### Table of minimum optical phonon frequency, Poisson's ratio, elastic constant C33 and elastic constant C13 for crystals of space group R3m

I calculated the minimum optical phonon frequency, Poisson's ratio, elastic constant C33 and elastic constant C13 for 9 crystals of space group R3m with PET-OMAD-S+D3(BJ), using UPET, and list the results below.

| crystal | min. optical phonon at Γ (cm⁻¹) | Poisson's ratio | C33 (GPa) | C13 (GPa) |
|---|---|---|---|---|
| Cd5Te2Se2S | 17.41 | 0.38 | 82.8 | 37.5 |
| AlGa4Sb5 | 30.42 | 0.29 | 101.6 | 29.8 |
| BiSbTe2S | 47.60 | 0.29 | 63.1 | 37.9 |
| BiSbSe3 | 51.99 | 0.28 | 69.6 | 39.3 |
| ScAsTe2Se | 53.73 | 0.26 | 105.5 | 47.6 |
| AsPTe2Se | 65.11 | 0.30 | 67.1 | 42.9 |
| Sc2GaIn2N5 | 79.28 | 0.29 | 367.3 | 112.3 |
| TiSi3C4 | 104.31 | 0.31 | 443.4 | 88.0 |
| AlInO3 | 183.43 | 0.31 | 324.8 | 132.6 |

At the top end of minimum optical phonon frequency is AlInO3 with 183.43 cm⁻¹. At the bottom end is Cd5Te2Se2S with 17.41 cm⁻¹. As a rule, a higher minimum optical phonon frequency goes with a higher elastic constant C13 in this table, with some exceptions. AlGa4Sb5 and Cd5Te2Se2S go against this: AlGa4Sb5 has the higher minimum optical phonon frequency of the two (30.42 cm⁻¹ against 17.41 cm⁻¹), yet its elastic constant C13 is lower (29.8 GPa against 37.5 GPa). I find a mean minimum optical phonon frequency of 45.96 cm⁻¹ for the 4 crystals that contain tellurium and of 89.89 cm⁻¹ for the remainder.